### Table: change in volume per atom and maximum gap near the Fermi level of point defects in crystals that contain oxygen

The table below lists the change in volume per atom and maximum gap near the Fermi level of 7 point defects in crystals that contain oxygen, all calculated with WC in SIESTA.

| crystal | crystal structure | defect | change in volume (%) | max. gap near the Fermi level (eV) |
|---|---|---|---|---|
| SnO2 | P4_2/mnm | Bi-doped, +3% biaxial strain in the (001) plane, cell of 24 atoms | 2.017 | 0.540 |
| La3Si2N3O4 | Immm | 25% F | 4.160 | 0.684 |
| HfTi3O8 | Cmmm | V-doped, cell of 24 atoms | -0.755 | 1.280 |
| LiNbO3 | R3c | 12.5% Ru | -0.416 | 1.457 |
| SrTiO3 | cubic perovskite | Bi-doped, cell of 40 atoms | 0.148 | 2.026 |
| ZnO | zinc blende | 25% H | -2.342 | 2.128 |
| LaYNb2O8 | C2 | Ti-doped, cell of 24 atoms | -0.847 | 3.288 |

A larger maximum gap near the Fermi level tended to go with a smaller change in volume per atom in this table. Against this tendency, the change in volume per atom of Bi-doped SrTiO3 (0.148 %) was larger than that of V-doped HfTi3O8 (-0.755 %), even though Bi-doped SrTiO3 had the larger maximum gap near the Fermi level (2.026 eV against 1.280 eV). The change in volume per atom was largest for La3Si2N3O4 with 25% F (4.160 %) and smallest for ZnO with 25% H (-2.342 %).